For this sheet I ran r2SCAN calculations in the unnamed code on 9 crystals that contain molybdenum. The table gives the resulting basal-plane product of resistivity and mean free path, density and c-axis Drude plasma energy.

| crystal | basal-plane product of resistivity and mean free path (×10⁻¹⁶ Ω m²) | density (g/cm³) | c-axis Drude plasma energy (eV) |
|---|---|---|---|
| HfMoC (P3m1) | 29.7 | 11.3 | 1.62 |
| MoGeC2 (R3m) | 16.0 | 6.4 | 1.69 |
| Ta3MoN2 (P3m1) | 10.0 | 14.1 | 4.53 |
| WMoN (I4_1md) | 8.5 | 13.6 | 4.73 |
| W3Mo2 (I4/mmm) | 7.8 | 15.6 | 7.48 |
| TaMo (P4/mmm) | 6.9 | 13.7 | 5.44 |
| NbMo (P4/mmm) | 6.7 | 9.4 | 6.60 |
| NbMo2CN2 (I4mm) | 6.4 | 8.3 | 2.06 |
| V3Mo (P4/mmm) | 4.6 | 7.5 | 7.58 |

Among these crystals, the density of W3Mo2 is highest, at 15.6 g/cm³, while that of MoGeC2 is lowest, at 6.4 g/cm³. I looked for a connection between the density and the basal-plane product of resistivity and mean free path but see none that is clear. The 3 crystals that contain carbon have a mean density of 8.7 g/cm³. For the others the mean is 12.3 g/cm³.